**Table of outward shift of the neighbours, defect formation energy and maximum shift of a host atom for titanium vacancies**

For 9 titanium vacancies, the outward shift of the neighbours, defect formation energy and maximum shift of a host atom were calculated with PBEsol in VASP and collected in the table below.

| crystal | crystal structure | defect | mean outward shift of neighbours (Å) | defect formation energy (eV) | max. shift of a host atom (Å) |
|---|---|---|---|---|---|
| ZrTi2 | P6/mmm | Ti vacancy, cell of 35 atoms | 0.0 | 1.76 | 0.08 |
| Ti2CN | Pmmn | Ti vacancy (next to 2 C and 4 N), cell of 31 atoms | 0.1 | 5.91 | 0.09 |
| HfTi5N6 | P-3m1 | Ti vacancy (site 1 of 3), cell of 47 atoms | 0.1 | 3.97 | 0.09 |
| TiTa3C4 | Cmmm | Ti vacancy, cell of 31 atoms | 0.1 | 5.64 | 0.12 |
| TiIrO4 | Cmmm | Ti vacancy, cell of 23 atoms | 0.2 | 9.61 | 0.20 |
| BaSrTi2O6 | I4mm | Ti vacancy, cell of 29 atoms | 0.1 | 14.89 | 0.21 |
| HfTi2GeO8 | Pmmm | Ti vacancy (site 2 of 2), cell of 35 atoms | 0.2 | 15.25 | 0.23 |
| MgTiO3 | R-3 | Ti vacancy, cell of 39 atoms | 0.2 | 15.42 | 0.35 |
| TiPdSi2 | Pmn2_1 | Ti vacancy, cell of 31 atoms | −0.1 | 1.89 | 0.37 |

The Ti vacancy in MgTiO3 showed the highest defect formation energy in the table (15.42 eV), while the lowest defect formation energy, 1.76 eV, was found for the Ti vacancy in ZrTi2. Crystals with a higher defect formation energy tended to have a larger outward shift of the neighbours as well. An exception was the Ti vacancy in BaSrTi2O6: its defect formation energy of 14.89 eV was higher than the 9.61 eV of the Ti vacancy in TiIrO4, yet its outward shift of the neighbours, 0.1 Å, was smaller than that of the Ti vacancy in TiIrO4, 0.2 Å. Divided into the 4 crystals that contain oxygen and the remaining ones, the table gave mean values of defect formation energy of 13.79 eV and 3.83 eV.